The table below lists the change in volume per atom and density of states near the Fermi level of 12 point defects in crystals that contain oxygen, all calculated with PBE in GPAW 26.7.0.

| crystal | crystal structure | defect | change in volume (%) | DOS within 0.4 eV of the Fermi level (states/eV per atom) |
|---|---|---|---|---|
| CuO | P4_2/mmc | 25% Cl, +1% biaxial strain in the (001) plane | 10.2 | 0.62 |
| Hf2CO | R-3m | 25% N | -0.5 | 0.27 |
| IrRu3O8 | Pmmm | 12.5% N | 0.0 | 0.61 |
| Ba2TiNbO6 | P4/mmm | 8.33% Cl | 6.1 | 0.28 |
| Ir3RuO8 | Cmmm | 12.5% F | 2.3 | 0.49 |
| SrCaCu2O4 | I4/mmm | 25% Au | 4.1 | 0.18 |
| RuBiO3 | R3c | 16.7% P | 13.0 | 0.57 |
| NaTi2O3 | P-3m1 | 8.33% F | 2.3 | 0.42 |
| TiRuO4 | Cmmm | 12.5% N | 3.2 | 0.30 |
| Ru2O3 | C2/c | 16.7% F | 4.1 | 0.61 |
| TiO | P-62m | 16.7% Pb | 17.1 | 0.39 |
| BaTi2As2O | P4/mmm | Y-doped, cell of 24 atoms | -4.4 | 0.63 |

The highest density of states near the Fermi level belongs to Y-doped BaTi2As2O, with 0.63 states/eV per atom, and the lowest density of states near the Fermi level to SrCaCu2O4 with 25% Au, with 0.18 states/eV per atom. Knowing the change in volume per atom of a crystal here does not tell you much about its density of states near the Fermi level.